For 9 films with (010) faces that contain tellurium, the work function, density of states near the Fermi level and surface energy were calculated with PBEsol in GPAW 26.7.0, and the results are collected in the table.

```
crystal,crystal structure,film,work function (eV),DOS within 0.2 eV of the Fermi level (states/eV per atom),surface energy (J/m²)
Ag2Te(010),P2_1/c,8.8 Å,4.73,0.10,0.330
AgIrTe4(010),P2_1/c,13.2 Å,4.61,0.35,0.485
VNiTe4(010),P2_1/m,5.4 Å,4.62,0.42,0.559
Pt2Te3Se(010),Cm,6.0 Å,5.02,0.45,0.829
Al2GaInTe3Se(010),Immm,14.6 Å,4.12,0.45,0.331
BiSbTe4(010),C2/m,6.9 Å,4.69,0.57,0.350
NbTe2(010),C2/m,7.2 Å,4.92,0.58,0.775
V2SbTeS(010),P2_1/m,8.3 Å,4.50,0.95,1.117
ZrTe(010),Pnma,3.7 Å,3.92,1.10,0.911
```

As a rule, the crystals with the higher density of states near the Fermi level are also those whose surface energy is higher. One counterexample is Al2GaInTe3Se(010), whose density of states near the Fermi level of 0.45 states/eV per atom is higher than that of AgIrTe4(010) (0.35 states/eV per atom), although its surface energy, 0.331 J/m², is lower than the 0.485 J/m² of AgIrTe4(010).